## Computed band gaps of crystals of space group I-42m

For 8 crystals of space group I-42m, the band gaps were computed with VASP using LMBJ. The values are collected in the table below. For the structures themselves, a prior relaxation with r2SCAN was used. The mean atomic mass is not a calculated result. It follows directly from the chemical formula.

```
crystal     mean atomic mass (u)  band gap (eV)
CdCu2GeTe4                 102.8          0.314
MgCu2GeTe4                  91.8          0.476
GaInAu2S4                   88.3          0.461
GaInAg2S4                   66.1          1.611
GaInCu2S4                   55.0          0.917
Zn2AlAgS4                   49.2          3.209
Zn2AlAgO4                   41.2          2.009
Li2GaInS4                   40.8          3.375
```

The largest band gap in the table, 3.375 eV, belongs to Li2GaInS4, whereas CdCu2GeTe4 has the smallest, 0.314 eV. Crystals with a higher mean atomic mass tend to have a smaller band gap. A comparison of MgCu2GeTe4 with GaInAu2S4 runs the other way. With 91.8 u against 88.3 u, the mean atomic mass of MgCu2GeTe4 is higher, while its band gap, 0.476 eV against 0.461 eV, is larger.

Calculations of this kind do not show whether all of these crystals can be made. Some of them exist only on paper.